Outward shift of the neighbours, gap between filled and empty levels and defect formation energy for a set of point defects in crystals that contain sulfur

We calculated the outward shift of the neighbours, gap between filled and empty levels and defect formation energy of 10 point defects in crystals that contain sulfur with PBE+D3(BJ), using VASP 6.6.1. The results are given in the table.

```
crystal	crystal structure	defect	mean outward shift of neighbours (Å)	gap between filled and empty levels (eV)	defect formation energy (eV)
Sn3SeS5	P3m1	Se-on-S antisite (site 1 of 5), cell of 36 atoms	0.02	0.76	0.279
W3MoS8	Imm2	S vacancy (site 3 of 4), cell of 23 atoms	-0.04	0.44	3.454
W4Se7S	P3m1	Se vacancy (site 3 of 7), cell of 35 atoms	-0.08	0.57	3.083
Mo2SeS3	P3m1	S vacancy (site 1 of 3), cell of 23 atoms	-0.02	0.04	3.429
W2Mo2SeS7	Cm	W vacancy (next to 4 S and 2 Se), cell of 23 atoms	-0.01	0.07	5.609
Bi3SbTe5S	Cm	Bi vacancy (site 3 of 3), cell of 29 atoms	-0.01	0.00	2.276
Mo4Se3S5	P3m1	Se-on-Mo antisite (site 4 of 4), cell of 36 atoms	0.13	0.00	5.532
W4Te3S5	Pm	Te vacancy (site 1 of 3), cell of 23 atoms	-0.13	0.15	2.186
W3Se2S4	P3m1	Se-on-S antisite (site 4 of 4), cell of 36 atoms	0.03	0.74	0.579
W2Se3S	P3m1	S-on-Se antisite (site 3 of 3), cell of 24 atoms	-0.02	0.85	-0.578
```

Crystals with a higher defect formation energy mostly have a smaller gap between filled and empty levels. The tendency does not hold for the S vacancy in W3MoS8 and the Bi vacancy in Bi3SbTe5S. Although the defect formation energy of the S vacancy in W3MoS8 is higher (3.454 eV against 2.276 eV), its gap between filled and empty levels is larger (0.44 eV against 0.00 eV). The S vacancy in W3MoS8 and the S vacancy in Mo2SeS3 have nearly the same defect formation energy, 3.454 eV and 3.429 eV. Their gaps between filled and empty levels differ clearly, 0.44 eV against 0.04 eV. We consider neutral defects only. The energies assume that atoms are exchanged with the pure elements.